Computed formation energy, density and volume per atom in crystals of space group P-6m2 that contain carbon

Below are 12 crystals of space group P-6m2 that contain carbon. Their formation energy, density and volume per atom come from LDA calculations run in Quantum ESPRESSO. The mean atomic mass needs no calculation of the crystal. It is fixed by the chemical formula.

\begin{tabular}{lrrrr}
\hline
crystal & mean atomic mass (u) & formation energy (eV/atom) & density (g/cm³) & volume per atom (Å³) \\
\hline
Na2Hg2SeC & 89.69 & 0.50 & 7.17 & 20.8 \\
Na2Hg2CS & 81.87 & 0.42 & 6.90 & 19.7 \\
GeSiC2 & 31.18 & 0.60 & 3.62 & 14.3 \\
TaCrWC & 107.20 & 0.06 & 14.17 & 12.6 \\
MnAu3B2C2 & 86.44 & 1.00 & 12.53 & 11.5 \\
MnPd3B2C2 & 52.48 & 0.45 & 8.78 & 9.9 \\
MnRh3B2C2 & 51.16 & 0.06 & 9.16 & 9.3 \\
WBC & 68.89 & 0.59 & 12.95 & 8.8 \\
MoBC & 39.59 & 0.31 & 7.96 & 8.3 \\
MnNi3B2C2 & 34.58 & 0.25 & 7.32 & 7.8 \\
VBC & 24.59 & -0.22 & 5.60 & 7.3 \\
CrBC & 24.94 & 0.17 & 5.87 & 7.1 \\
\hline
\end{tabular}

The largest volume per atom in the set belongs to Na2Hg2SeC at 20.8 Å³, the smallest to CrBC at 7.1 Å³. Crystals with a higher mean atomic mass mostly have a larger volume per atom as well, though not in every case. One case against the tendency: WBC has a mean atomic mass of 68.89 u and GeSiC2 one of 31.18 u, but the volume per atom of WBC (8.8 Å³) is smaller than that of GeSiC2 (14.3 Å³). Averaged over the 8 crystals that contain boron, the volume per atom is 8.8 Å³. Over the rest it is 16.9 Å³.